# Table of formation energy, density and mean nearest-neighbour distance for crystals that contain sulfur

The formation energy, density and mean nearest-neighbour distance of 15 crystals that contain sulfur are given below. These values come from calculations with PET-OMat-S in UPET.

```
crystal     structure  formation energy (eV/atom)  density (g/cm³)  mean nearest-neighbour distance (Å)
PdPt3S4          Fmmm                     -0.4289              8.9                                2.336
BeCd2Se2S        Imm2                     -0.6522              4.9                                2.352
TaCu3Se3S         R3m                     -0.5487              5.9                                2.378
LiZrCuS3         Cmcm                     -1.1888              3.9                                2.411
Li2TaSbS6          R3                     -0.6510              4.2                                2.431
Mg3ZnSeS3        Pmm2                     -1.2107              2.8                                2.438
AlGaAg2S4        P3m1                     -0.5282              4.8                                2.448
TiCuS2          P-3m1                     -0.8870              4.7                                2.485
ZrWSn2S8         C2/m                     -0.6608              4.4                                2.494
Ru2Sb2TeS        P2_1                     -0.3324              8.1                                2.504
LiZr2S4          C2/m                     -1.5903              3.7                                2.580
Cd8Te3Se4S       P3m1                     -0.5446              5.3                                2.708
CdGeTeS           R3m                     -0.2550              5.7                                2.724
Y8BiSb3S6       P-6m2                     -1.4837              4.9                                2.824
Ag4Sb4Se7S        R3m                     -0.1724              6.5                                2.838
```

Look at the column for the formation energy. Its largest entry, -0.1724 eV/atom, is that of Ag4Sb4Se7S. Its smallest entry, -1.5903 eV/atom, is that of LiZr2S4. The density and the formation energy go roughly hand in hand here. A higher density generally comes with a higher formation energy. Y8BiSb3S6 and Li2TaSbS6 run against this tendency. Although Y8BiSb3S6 has the higher density (4.9 g/cm³, compared with 4.2 g/cm³ for Li2TaSbS6), its formation energy of -1.4837 eV/atom is lower than the -0.6510 eV/atom of Li2TaSbS6. Some crystals here contain zirconium, namely 3 of them. Their formation energy averages -1.1466 eV/atom. The rest average -0.6412 eV/atom.